The table lists the mean nearest-neighbour distance and basal-plane lattice thermal conductivity at 300 K of 6 crystals that contain gallium, calculated with PET-MAD-S 1.6 in UPET.

\begin{tabular}{lrrr}
\hline
crystal & structure & mean nearest-neighbour distance (Å) & basal-plane lattice thermal conductivity at 300 K (W/(m K)) \\
\hline
Ga4AsP3 & P-4m2 & 2.376 & 43.4 \\
Al2GaAsP2 & I-4m2 & 2.387 & 51.4 \\
Al2GaInN4 & P-42m & 1.944 & 100.7 \\
Ga2BAs3 & I-4m2 & 2.297 & 40.3 \\
GaAlAs2 & I-42d & 2.458 & 37.7 \\
GaBAs2 & P-4m2 & 2.215 & 69.2 \\
\hline
\end{tabular}

- The largest mean nearest-neighbour distance belongs to GaAlAs2, at 2.458 Å, while Al2GaInN4 has the smallest, at 1.944 Å.
- The mean nearest-neighbour distance and the basal-plane lattice thermal conductivity at 300 K tend to move in opposite directions: a larger mean nearest-neighbour distance usually goes with a lower basal-plane lattice thermal conductivity at 300 K.
- An exception is Al2GaAsP2, whose mean nearest-neighbour distance of 2.387 Å is larger than that of Ga2BAs3 (2.297 Å), while its basal-plane lattice thermal conductivity at 300 K, 51.4 W/(m K), is higher than that of Ga2BAs3, 40.3 W/(m K).